The table covers 9 point defects in crystals that contain selenium. Its columns give the maximum shift of a host atom and gap between filled and empty levels. Every value comes from a calculation with PBE in VASP.

| crystal | crystal structure | defect | max. shift of a host atom (Å) | gap between filled and empty levels (eV) |
|---|---|---|---|---|
| TeSe5 | P1 | Se interstitial, cell of 31 atoms | 2.03 | 0.787 |
| PbSe | rock salt | F interstitial, cell of 33 atoms | 0.27 | 0.000 |
| Mg4ZnSe5 | I4/m | Se vacancy (next to 4 Mg and 2 Zn), cell of 29 atoms | 0.34 | 0.022 |
| Cd2TeSe | P3m1 | Cd vacancy (site 2 of 6), cell of 35 atoms | 0.30 | 0.000 |
| Ba2As2Se5 | P2_1 | Ba interstitial, cell of 37 atoms | 0.60 | 0.000 |
| Pb5SeS4 | C2/m | Pb vacancy (next to 5 S and 1 Se), cell of 29 atoms | 0.21 | 0.000 |
| Se | P3_121 | O interstitial, −0.8% biaxial strain in the (0001) plane, cell of 28 atoms | 0.48 | 0.167 |
| Sn4Pb2Se3S3 | Pm | S-on-Sn antisite (site 4 of 4), cell of 24 atoms | 0.27 | 0.000 |
| ZnHgTeSe | R3m | Hg interstitial, cell of 29 atoms | 0.83 | 0.474 |

For the Se interstitial in TeSe5, the maximum shift of a host atom is 2.03 Å. No other crystal here reaches that. At the other end stands the Pb vacancy in Pb5SeS4, with 0.21 Å. Where the maximum shift of a host atom is larger, the gap between filled and empty levels is mostly larger too.

The Ba interstitial in Ba2As2Se5 and the Se vacancy in Mg4ZnSe5 break the tendency. With 0.60 Å, the maximum shift of a host atom of the Ba interstitial in Ba2As2Se5 is larger than the 0.34 Å of the Se vacancy in Mg4ZnSe5. Its gap between filled and empty levels, 0.000 eV, is smaller than the 0.022 eV of the Se vacancy in Mg4ZnSe5. Of the crystals listed, 3 contain tellurium. Their maximum shift of a host atom averages 1.05 Å, against 0.36 Å for the others.